In the following table, 10 point defects in crystals that contain copper are compared by their distance to the site's neighbours and change in volume per atom. These values come from calculations with HSEsol in the unnamed code.

| crystal | crystal structure | defect | mean distance to neighbours (Å) | change in volume (%) |
|---|---|---|---|---|
| Cu3Pd | Cu3Au type | 16.7% Au | 2.6460 | 6.085 |
| Cu2GeS3 | Imm2 | Cd-doped, cell of 30 atoms | 2.4923 | 3.161 |
| Cu3Ge | P6_3/mmc | Ag-doped, cell of 24 atoms | 2.6639 | 2.277 |
| Cu3AsSe4 | I-42m | 6.67% Cd | 2.6246 | 2.146 |
| InCuTe2 | I-42d | Ag-doped, cell of 32 atoms | 2.7287 | 1.376 |
| BaCu6As2 | P4/mmm | P-doped, cell of 36 atoms | 2.3269 | -0.617 |
| CuBC4N4 | P-43m | Al-doped, cell of 40 atoms | 1.8264 | -1.609 |
| InCuSe2 | I-42d | Co-doped, cell of 40 atoms | 2.4175 | -1.620 |
| GaCuO2 | Pna2_1 | 25% Al | 1.7576 | -1.682 |
| GaCuSe2 | I-42d | O-doped, cell of 40 atoms | 2.2808 | -1.815 |

When the crystals are compared, those with a larger change in volume per atom usually also show a larger distance to the site's neighbours, though there may be exceptions. An exception is Cd-doped Cu2GeS3: its change in volume per atom is larger than that of Ag-doped InCuTe2 (3.161 % against 1.376 %), yet its distance to the site's neighbours is smaller (2.4923 Å against 2.7287 Å). The distance to the site's neighbours of Al-doped CuBC4N4 is 1.8264 Å and that of Co-doped InCuSe2 is 2.4175 Å, a clear difference, even though their change in volume per atom is nearly the same (-1.609 % and -1.620 %).